Notes on distance to the site's neighbours and change in volume per atom of point defects in crystals that contain oxygen

The table below lists the distance to the site's neighbours and change in volume per atom of 11 point defects in crystals that contain oxygen, which I calculated with PET-OMat-S in UPET.

```
crystal      crystal structure                      defect  mean distance to neighbours (Å)  change in volume (%)
CdAs2O6                  P-31m  Si-doped, cell of 27 atoms                           1.8036                −1.558
La3SnO3                   C2/m  Ga-doped, cell of 28 atoms                           3.8558                −0.715
Mg3Zn2CdO6                P3m1                     4.17% N                           2.1081                 0.495
Ni3TeO6                     R3  Fe-doped, cell of 40 atoms                           2.1550                 0.656
Si3Se2O4                    C2  Ge-doped, cell of 27 atoms                           1.8098                 0.911
Li4CrMoO8                 Amm2  Mg-doped, cell of 28 atoms                           2.0306                 1.480
LuYO3                    P-3m1  Ca-doped, cell of 30 atoms                           2.4693                 1.712
Mg2Zn3Cd3O8               P3m1                      25% Au                           2.3760                 1.778
TiGeO4                 P-42_1m  Sc-doped, cell of 24 atoms                           2.0797                 2.294
VS2O8                       R3   F-doped, cell of 33 atoms                           1.7328                 3.454
Ga2O3                     R-3c                    8.33% As                           2.4673                11.340
```

Set side by side, the changes in volume per atom and distances to the site's neighbours of these crystals show no clear pattern. Of all entries, Ga2O3 with 8.33% As comes out with the largest change in volume per atom (11.340 %). The smallest change in volume per atom is that of Si-doped CdAs2O6, at −1.558 %.